**Calculated shear modulus, formation energy, volume per atom and density of crystals that contain carbon**

In this example we computed the shear modulus, formation energy, volume per atom and density of 13 crystals that contain carbon. Every calculation used r2SCAN and was run in the unnamed code.

| crystal | shear modulus (GPa) | formation energy (eV/atom) | volume per atom (Å³) | density (g/cm³) |
|---|---|---|---|---|
| Hf6Ta2Si2GeC (C2) | 118.6 | −0.52 | 17.0 | 12.8 |
| ZrHfSiC (P4/mmm) | 98.6 | −0.50 | 16.1 | 8.0 |
| HfTiAsC (P4/mmm) | 108.0 | −0.49 | 15.4 | 8.5 |
| TaNbC2 (P-4m2) | 84.0 | −0.20 | 14.0 | 8.8 |
| Mo2AlC (P-6m2) | 123.8 | −0.11 | 13.1 | 7.3 |
| Ta2VWC2 (P3m1) | 140.3 | −0.52 | 12.7 | 13.5 |
| GeC (P6_3mc) | 162.9 | 0.31 | 11.9 | 5.9 |
| TaVWC2 (R3m) | 155.5 | −0.45 | 11.4 | 12.8 |
| HfNb3C2N2 (P-6m2) | 149.5 | −1.10 | 11.2 | 9.5 |
| SiC (C2/m) | 168.3 | 0.22 | 10.8 | 3.1 |
| TiNbC2 (P4/mmm) | 218.3 | −0.90 | 10.7 | 6.4 |
| Ti4C3N (Pm-3m) | 209.2 | −1.31 | 9.9 | 5.0 |
| LiMgC12 (P6/mmm) | 124.4 | 0.01 | 8.6 | 2.4 |

As a rule, a higher shear modulus went along with a smaller volume per atom in this table. The rule was a tendency, and it had exceptions. Not all crystals followed this. Compared with LiMgC12, GeC had a higher shear modulus, 162.9 GPa against 124.4 GPa, and still a larger volume per atom, 11.9 Å³ against 8.6 Å³. Likewise, Hf6Ta2Si2GeC had a higher shear modulus than TaNbC2 (118.6 GPa versus 84.0 GPa). Its volume per atom, however, was larger: we obtained 17.0 Å³ for Hf6Ta2Si2GeC and 14.0 Å³ for TaNbC2.